# Results for films with (110) faces: electron affinity and band gap

Listed below are the calculated electron affinity and band gap of 6 films with (110) faces. All values come from PBE calculations carried out in ABINIT 10.8.3. The geometries used here come from a relaxation carried out beforehand with PBEsol.

```
crystal        crystal structure    film  electron affinity (eV)  band gap (eV)
SiS2(110)                  I-42d  13.3 Å                     4.3          2.441
AlP(110)             zinc blende   9.7 Å                     4.7          0.990
AlN(110)             zinc blende   9.3 Å                     3.0          2.632
RbH(110)               rock salt  12.6 Å                     0.9          2.297
TiC(110)             zinc blende  14.9 Å                     3.4          0.160
Pb5TeSe4(110)               C2/m   8.2 Å                     3.7          0.982
```

The band gap is largest for AlN(110), at 2.632 eV, and smallest for TiC(110), at 0.160 eV. There is no clear tendency linking the electron affinity to the band gap here.